Table of band gap and refractive index for crystals that contain gallium

I ran HLE16 calculations in VASP on 10 crystals that contain gallium to get their band gap and refractive index. The table gives the results. The geometries come from an earlier relaxation with r2SCAN. I did not calculate the mean atomic mass. It comes from the chemical formula alone.

| crystal | structure | band gap (eV) | mean atomic mass (u) | long-wavelength refractive index |
|---|---|---|---|---|
| Ga2O3 | R-3c | 3.64 | 37 | 1.915 |
| Mg2GaAgS4 | I-42m | 3.47 | 44 | 1.967 |
| LiGaSeS | I2_12_12_1 | 3.38 | 47 | 2.066 |
| ScAl2Ga3N6 | P-4m2 | 3.11 | 33 | 2.227 |
| Mg2GaAuS4 | I-42m | 2.65 | 55 | 2.088 |
| YAl2Ga3N6 | P-4m2 | 2.54 | 36 | 2.237 |
| GaIn3O6 | R3 | 2.37 | 51 | 1.980 |
| GaP | zinc blende | 2.33 | 50 | 2.878 |
| Al2Ga3InN6 | P-4m2 | 2.21 | 38 | 2.227 |
| AlGaCu2Te2Se2 | C2 | 1.37 | 80 | 2.663 |

The band gap ranges from 1.37 eV for AlGaCu2Te2Se2 to 3.64 eV for Ga2O3. On the whole, the band gap is smaller where the refractive index is higher. An exception I find is ScAl2Ga3N6, whose refractive index (2.227) is higher than that of GaIn3O6 (1.980) while its band gap (3.11 eV) is larger than that of GaIn3O6 (2.37 eV). Mean band gap: 2.31 eV over the 4 crystals that contain aluminium, 2.97 eV over the rest. The refractive index hardly differs between Mg2GaAgS4 (1.967) and GaIn3O6 (1.980), while the band gap does, 3.47 eV against 2.37 eV.